For 16 films with (11-20) faces, the density of states near the Fermi level and work function were calculated with PBEsol, using VASP, and are listed in the table. All geometries had been relaxed with PBE prior to the calculations reported here.

| crystal | crystal structure | film | DOS within 0.2 eV of the Fermi level (states/eV per atom) | work function (eV) |
|---|---|---|---|---|
| TaVC2(11-20) | – | 9 Å, V at the surface | 0.48 | 4.2 |
| KTiS2(11-20) | R-3m | 5.5 Å | 0.49 | 3.2 |
| NaSn2As2(11-20) | R-3m | 8.1 Å | 0.59 | 4.5 |
| LuSi2(11-20) | P6/mmm | 6.1 Å | 0.37 | 4.1 |
| Al4CuRu(11-20) | R-3m | 6.2 Å | 0.65 | 4.4 |
| CaGa2(11-20) | P6/mmm | 8.6 Å | 0.83 | 4.0 |
| Al3Ir(11-20) | P6_3/mmc | 6.4 Å | 0.35 | 4.6 |
| Al2In2CoAu(11-20) | R-3m | 4.2 Å | 0.67 | 4.2 |
| CoPtSi4(11-20) | R-3m | 3.9 Å | 0.44 | 4.8 |
| Al2CS(11-20) | R-3m | 4.8 Å | 0.25 | 4.1 |
| CoRh(11-20) | WC type | 8.0 Å | 1.47 | 4.5 |
| TiCu(11-20) | WC type | 8.1 Å | 1.24 | 3.3 |
| CoNiAs2(11-20) | P-3m1 | 3.6 Å | 0.51 | 4.8 |
| Si4Ge2SnC3(11-20) | R3m | 5.3 Å | 0.23 | 4.5 |
| NaHg2(11-20) | P6/mmm | 10.3 Å | 0.39 | 3.7 |
| Sc2SeC(11-20) | R-3m | 5.3 Å | 0.41 | 3.7 |

On average, the work function is 4.6 eV for the 4 crystals that contain cobalt, and 4.0 eV for the rest. No clear trend links the work function to the density of states near the Fermi level in the data shown.